## Calculated outward shift of the neighbours, maximum shift of a host atom and density of states near the Fermi level of carbon vacancies in crystals that contain carbon

The table lists the outward shift of the neighbours, maximum shift of a host atom and density of states near the Fermi level of 15 carbon vacancies in crystals that contain carbon. All values were calculated with PBE in GPAW 26.7.0.

```
crystal	crystal structure	defect	mean outward shift of neighbours (Å)	max. shift of a host atom (Å)	DOS within 0.4 eV of the Fermi level (states/eV per atom)
TaNb2C3	P-3m1	C vacancy (next to 3 Nb and 3 Ta), cell of 23 atoms	0.04	0.0	0.4
TiWPC	P-6m2	C vacancy, cell of 31 atoms	0.02	0.1	0.4
ZrC	rock salt	C vacancy, cell of 31 atoms	0.08	0.1	0.2
HfTa3WC5	R3m	C vacancy (site 4 of 5), cell of 29 atoms	0.08	0.1	0.3
NbSi3C4	P3m1	C vacancy (site 1 of 4), cell of 31 atoms	0.08	0.1	0.3
Ta2Nb2C3	R3m	C vacancy (site 3 of 3), cell of 27 atoms	0.03	0.1	0.4
TaVC2	P4/mmm	C vacancy (next to 4 Ta and 2 V), cell of 31 atoms	0.09	0.1	0.6
Si2C	P3m1	C vacancy (site 2 of 2), cell of 23 atoms	-0.10	0.2	0.3
WSiC2	P6_3mc	C vacancy (next to 3 Si and 1 W), cell of 31 atoms	-0.16	0.3	0.4
SiGePbC	R3m	C vacancy, cell of 27 atoms	-0.35	0.4	0.2
Si3Ge2C	Imm2	C vacancy, cell of 29 atoms	-0.10	0.6	0.2
Si3Ge3C2	P3m1	C vacancy (next to 3 Ge and 1 Si), cell of 31 atoms	-0.18	0.7	0.2
Si4GeSnC4	P3m1	C vacancy (site 3 of 4), cell of 29 atoms	-0.19	0.9	0.2
Si3GeSnC3	P3m1	C vacancy (next to 4 Si), cell of 31 atoms	-0.28	1.3	0.2
Ge3C	R3m	C vacancy, cell of 27 atoms	-0.22	1.5	0.2
```

Where the outward shift of the neighbours is larger, the maximum shift of a host atom is usually smaller. The tendency does not hold for the C vacancy in TaVC2 and the C vacancy in TaNb2C3. Although the outward shift of the neighbours of the C vacancy in TaVC2 is larger (0.09 Å against 0.04 Å), its maximum shift of a host atom is larger (0.1 Å against 0.0 Å). The C vacancy in Ge3C has the largest maximum shift of a host atom, at 1.5 Å, and the C vacancy in TaNb2C3 the smallest, at 0.0 Å. Averaged over the 6 crystals that contain germanium, the maximum shift of a host atom is 0.9 Å. The other crystals average 0.1 Å.